### Crystals of two elements: maximum zone-centre phonon frequency without LO shift, mean nearest-neighbour distance and density

This page collects maximum zone-centre phonon frequency without LO shift, mean nearest-neighbour distance and density for 12 crystals of two elements. All values come from PBE calculations in the unnamed code.

| crystal | max. phonon at Γ, no LO shift (cm⁻¹) | mean nearest-neighbour distance (Å) | density (g/cm³) |
|---|---|---|---|
| TiO2 (P4_2/mnm) | 770.7 | 1.9580 | 4.151 |
| SiGe2 (P-3m1) | 386.6 | 2.4271 | 4.255 |
| AlCo (CsCl type) | 326.4 | 2.4699 | 6.150 |
| HfS2 (P2_1/c) | 391.6 | 2.5400 | 6.551 |
| CdS (wurtzite) | 280.2 | 2.5653 | 4.606 |
| TiSi (Cmmm) | 350.7 | 2.6410 | 4.320 |
| InAs (wurtzite) | 200.8 | 2.6776 | 5.320 |
| YRh (CsCl type) | 138.1 | 2.9725 | 7.877 |
| Al3In (Cu3Au type) | 236.5 | 3.0112 | 4.209 |
| La5Sn3 (P6_3/mcm) | 130.6 | 3.3096 | 6.316 |
| La2Sn (P6_3/mmc) | 128.4 | 3.3410 | 6.803 |
| La3Ga (Cu3Au type) | 101.5 | 3.4972 | 6.677 |

YRh shows the highest density in the table, at 7.877 g/cm³, while TiO2 has the lowest, at 4.151 g/cm³. In most cases, a higher density goes together with a lower maximum zone-centre phonon frequency without LO shift. Compare HfS2 with Al3In: HfS2 has the higher density, 6.551 g/cm³ against 4.209 g/cm³, while its maximum zone-centre phonon frequency without LO shift of 391.6 cm⁻¹ is higher than the 236.5 cm⁻¹ of Al3In.